Each row of the table below is one of 10 elemental crystals. The columns give the Fermi velocity, mean nearest-neighbour distance, density and Poisson's ratio, which we calculated with optB86b-vdW in VASP.

```
crystal   mean Fermi velocity (×10⁵ m/s)  mean nearest-neighbour distance (Å)  density (g/cm³)  Poisson's ratio
Ni (fcc)                             2.8                                2.466             9.19           0.2976
Co (fcc)                             3.7                                2.465             9.24           0.2958
Fe (bcc)                             4.1                                2.428             8.41           0.3034
Ru (fcc)                             6.8                                2.680            12.33           0.2578
Os (hcp)                             7.8                                2.686            22.30           0.2392
W (bcc)                              8.2                                2.739            19.30           0.2972
Na (bcc)                            10.7                                3.619             1.05           0.3422
Cu (fcc)                            11.1                                2.545             9.05           0.3397
Au (fcc)                            13.3                                2.914            18.70           0.4350
Ag (fcc)                            14.1                                2.891            10.48           0.3652
```

The Poisson's ratio was highest for Au at 0.4350 and lowest for Os at 0.2392. When we sorted the crystals by Poisson's ratio, the Fermi velocity mostly rose along with it: where the Poisson's ratio was higher, the Fermi velocity was usually higher too. The trend breaks for Ni and Os. Although the Poisson's ratio of Ni is higher (0.2976, compared with 0.2392 for Os), the Fermi velocity of Ni is lower (2.8 ×10⁵ m/s, compared with 7.8 ×10⁵ m/s). Ni and W had nearly the same Poisson's ratio (0.2976 and 0.2972), but their Fermi velocity differed clearly: 2.8 ×10⁵ m/s against 8.2 ×10⁵ m/s.